# Computed maximum atomic spin moment and gap between filled and empty levels for gallium vacancies in crystals that contain oxygen

Calculations with r2SCAN in VASP 6.6.1 have now been completed for 9 gallium vacancies in crystals that contain oxygen, and the table presents the resulting maximum atomic spin moment and gap between filled and empty levels.

```json
[
  {"crystal": "Al2Ga2GeO8", "crystal structure": "C2/m", "defect": "Ga vacancy, cell of 25 atoms", "max. spin moment of an atom (μB)": 0.682, "gap between filled and empty levels (eV)": 0.6},
  {"crystal": "Ga2O3", "crystal structure": "C2/m", "defect": "Ga vacancy (6-fold site), cell of 29 atoms", "max. spin moment of an atom (μB)": 0.666, "gap between filled and empty levels (eV)": 0.5},
  {"crystal": "MgGa2O4", "crystal structure": "Imma", "defect": "Ga vacancy (4-fold site), cell of 27 atoms", "max. spin moment of an atom (μB)": 0.654, "gap between filled and empty levels (eV)": 0.0},
  {"crystal": "AlGa3O6", "crystal structure": "R3", "defect": "Ga vacancy (site 3 of 3), cell of 39 atoms", "max. spin moment of an atom (μB)": 0.573, "gap between filled and empty levels (eV)": 0.3},
  {"crystal": "Al2GaInO6", "crystal structure": "R3", "defect": "Ga vacancy, cell of 39 atoms", "max. spin moment of an atom (μB)": 0.566, "gap between filled and empty levels (eV)": 0.2},
  {"crystal": "CaGa2O4", "crystal structure": "spinel", "defect": "Ga vacancy, cell of 27 atoms", "max. spin moment of an atom (μB)": 0.430, "gap between filled and empty levels (eV)": 0.2},
  {"crystal": "Sr2GaSbO6", "crystal structure": "P4/mbm", "defect": "Ga vacancy, cell of 39 atoms", "max. spin moment of an atom (μB)": 0.399, "gap between filled and empty levels (eV)": 0.0},
  {"crystal": "InGaZnO4", "crystal structure": "R3m", "defect": "Ga vacancy, cell of 27 atoms", "max. spin moment of an atom (μB)": 0.371, "gap between filled and empty levels (eV)": 0.0},
  {"crystal": "ScGaCu2O4", "crystal structure": "P-3m1", "defect": "Ga vacancy, cell of 31 atoms", "max. spin moment of an atom (μB)": 0.237, "gap between filled and empty levels (eV)": 0.0}
]
```

On the whole, maximum atomic spin moment and gap between filled and empty levels move in the same direction across the table, although individual crystals depart from this. The Ga vacancy in MgGa2O4 and the Ga vacancy in CaGa2O4 form an exception: the larger maximum atomic spin moment belongs to the Ga vacancy in MgGa2O4 (0.654 μB, compared with 0.430 μB), whereas its gap between filled and empty levels (0.0 eV) is smaller than that of the Ga vacancy in CaGa2O4 (0.2 eV). The 3 crystals that contain aluminium have a mean maximum atomic spin moment of 0.607 μB, compared with 0.460 μB for the others. The values of maximum atomic spin moment are bounded by those of the Ga vacancy in Al2Ga2GeO8 and the Ga vacancy in ScGaCu2O4, at 0.682 μB and 0.237 μB respectively. Although the maximum atomic spin moment of the Ga vacancy in Ga2O3 (0.666 μB) is close to that of the Ga vacancy in MgGa2O4 (0.654 μB), their gaps between filled and empty levels differ markedly, at 0.5 eV and 0.0 eV.